We look at 16 films with (11-20) faces that contain sulfur. Their minimum direct gap and ionisation energy were calculated with HSE06. The code was VASP. The structures used here come from an earlier relaxation with PBEsol.

```
crystal              crystal structure                    film  minimum direct gap (eV)  ionisation energy (eV)
LiNbS2(11-20)                 P6_3/mmc                   8.3 Å                      0.7                    4.42
MgSnCS(11-20)                      R3m                   5.7 Å                      0.9                    3.81
GeS(11-20)                         R3m                  22.6 Å                      1.0                    4.84
GeSnTeS(11-20)                     R3m                   8.3 Å                      1.2                    4.95
GaCuTeS(11-20)                     R3m                   6.0 Å                      1.2                    5.56
PbS(11-20)                   NiAs type                  12.2 Å                      1.3                    4.64
Ge4SnTe2S3(11-20)                  R3m                   8.1 Å                      1.3                    5.03
Hg2SeS(11-20)                     P3m1                   8.5 Å                      1.7                    6.07
HgS(11-20)                    wurtzite                   8.3 Å                      1.8                    6.26
Pb2SeS(11-20)                     R-3m                   8.5 Å                      1.8                    5.03
Cd2HgSeS2(11-20)                  P3m1                   8.4 Å                      2.1                    6.28
NaBiS2(11-20)                     R-3m                  16.1 Å                      2.2                    5.27
Cd3TeSeS(11-20)                   P3m1                   8.7 Å                      2.3                    6.09
Zn7Al7P5S7N2(11-20)                  –  13 Å, N at the surface                      2.8                    5.93
ScAgS2(11-20)                      R3m                   3.7 Å                      3.2                    6.43
Zn3SeS2(11-20)                    P3m1                   7.7 Å                      3.5                    6.59
```

Zn3SeS2(11-20) has the largest minimum direct gap, at 3.5 eV. LiNbS2(11-20) has the smallest, at 0.7 eV. Minimum direct gap and ionisation energy tend to go together. Where the minimum direct gap is larger, the ionisation energy is usually higher too. NaBiS2(11-20) and Hg2SeS(11-20) are one exception. The minimum direct gap of NaBiS2(11-20) is larger (2.2 eV against 1.7 eV). But its ionisation energy is lower (5.27 eV against 6.07 eV).